Project table of crystals that contain zinc with maximum zone-centre phonon frequency without LO shift, static permittivity and formation energy

We ran PBEsol calculations in VASP 6.6.1 on 6 crystals that contain zinc and collected their maximum zone-centre phonon frequency without LO shift, static permittivity and formation energy in the table below.

| crystal | max. phonon at Γ, no LO shift (cm⁻¹) | static relative permittivity | formation energy (eV/atom) |
|---|---|---|---|
| ZnSiN2 (Pna2_1) | 923.08 | 9.64 | -0.93 |
| CaZnC2O6 (R-3) | 1412.58 | 9.63 | -1.93 |
| Zn2SiO4 (I-42d) | 908.76 | 9.35 | -2.10 |
| Zn3SeS2 (P6_3mc) | 335.61 | 9.31 | -0.75 |
| LiZnPS4 (I-4) | 542.57 | 7.75 | -0.68 |
| ZnSiO3 (Amm2) | 979.84 | 6.13 | -2.24 |

The maximum zone-centre phonon frequency without LO shift and the formation energy mostly move in opposite directions here, with a few crystals out of step. An exception to watch for is ZnSiN2. Its maximum zone-centre phonon frequency without LO shift of 923.08 cm⁻¹ is above the 908.76 cm⁻¹ of Zn2SiO4, and still its formation energy (-0.93 eV/atom) is higher than that of Zn2SiO4 (-2.10 eV/atom). No crystal in the table has a formation energy above that of LiZnPS4 (-0.68 eV/atom) or below that of ZnSiO3 (-2.24 eV/atom).